# Calculated minimum direct gap and electron affinity for films that contain tantalum

The table below lists minimum direct gap and electron affinity for 10 films that contain tantalum. All values were calculated with PBEsol in VASP.

| crystal | crystal structure | film | minimum direct gap (eV) | electron affinity (eV) |
|---|---|---|---|---|
| Ba2LaTaO6(010) | C2/m | 12.1 Å | 2.49 | 2.461 |
| LaTaO4(010) | C2/c | 5.7 Å | 4.08 | 2.735 |
| NaTaN2(11-20) | R-3m | 7.8 Å | 0.84 | 2.873 |
| Ba2YTaO6(110) | Fm-3m | 8.9 Å | 2.27 | 3.033 |
| ScTaO4(100) | I-4m2 | 3.9 Å | 4.60 | 3.225 |
| Ta3N5(001) | Cmcm | 10.2 Å | 1.33 | 3.609 |
| TaInO4(010) | P2/c | 5.8 Å | 2.95 | 4.338 |
| MgTa2O6(001) | P4_2/mnm | 13.8 Å | 2.63 | 4.834 |
| TaVCdO6(010) | Cm | 3.7 Å | 2.67 | 4.861 |
| TaPO5(100) | – | 10 Å, O at the surface | 2.68 | 5.094 |

ScTaO4(100) has the largest minimum direct gap in the table, at 4.60 eV. NaTaN2(11-20) has the smallest, at 0.84 eV. The electron affinity does not follow the minimum direct gap in any clear way in this set.